For 10 films that contain selenium, ionisation energy, electron affinity and minimum direct gap were computed using PBEsol in GPAW, and the results are collected below.

| crystal | crystal structure | film | ionisation energy (eV) | electron affinity (eV) | minimum direct gap (eV) |
|---|---|---|---|---|---|
| Zn4SeS3(11-20) | P3m1 | 3.8 Å | 6.12 | 3.196 | 2.9 |
| SrAlGaSe4(100) | P4/nbm | 3.8 Å | 5.81 | 3.354 | 2.5 |
| Zn2CdSeS2(100) | I-4m2 | 5.9 Å | 5.71 | 3.875 | 1.8 |
| ZnBe2CdTe3Se(010) | Cm | 4.1 Å | 5.63 | 2.995 | 2.6 |
| HgSe(10-10) | P3_121 | 6.1 Å | 5.33 | 4.520 | 0.8 |
| Cd2SeS(11-20) | R-3m | 3.9 Å | 5.29 | 4.351 | 0.9 |
| Ga2HgSe2(010) | C2/m | 5.6 Å | 5.15 | 4.436 | 0.7 |
| Pb5Te2Se3(100) | C2/m | 19.1 Å | 4.72 | 4.111 | 0.7 |
| InAgSe2(100) | P4/nmm | 7.9 Å | 4.70 | 4.537 | 0.3 |
| Pb4Se3S(110) | P4/mmm | 6.0 Å | 4.37 | 3.178 | 1.2 |

The minimum direct gap mostly follows the ionisation energy: the higher the one, the larger the other, with some exceptions. Not every pair fits. Ga2HgSe2(010) has 5.15 eV for the ionisation energy and Pb4Se3S(110) has 4.37 eV, but the minimum direct gap of Ga2HgSe2(010) (0.7 eV) is smaller than that of Pb4Se3S(110) (1.2 eV). Averaged over the 3 crystals that contain zinc, the ionisation energy is 5.82 eV, against 5.05 eV for the rest.